Below are the effective electron mass and volume per atom of 13 crystals of three elements. None of these numbers are measured. They come from PBE+D3(BJ) calculations done in the unnamed code.

```
crystal,electron mass (mₑ),volume per atom (Å³)
AgSbBr4 (P3m1),2.168,31.130
GaInSe2 (P-3m1),0.082,26.929
Ga3InSe4 (P3m1),0.097,25.699
ZnCdCl4 (C2/m),0.376,23.234
Hf4SeS7 (P3m1),0.512,22.038
GaCuCl4 (P2/m),0.681,21.151
AlCuCl4 (P2/m),0.475,20.803
Bi4S3O3 (C2),0.271,20.748
MoSeS (P-6m2),0.637,18.462
NbSbC2 (R3m),0.402,17.922
CdSnO2 (P2_1/m),0.421,17.119
ZnSn3O4 (I4mm),0.338,17.084
TiBiO3 (R-3),0.487,13.542
```

AgSbBr4 has the largest effective electron mass, at 2.168 mₑ, while GaInSe2 has the smallest, at 0.082 mₑ. The volume per atom does not say much about the effective electron mass here. The two do not follow any clear pattern.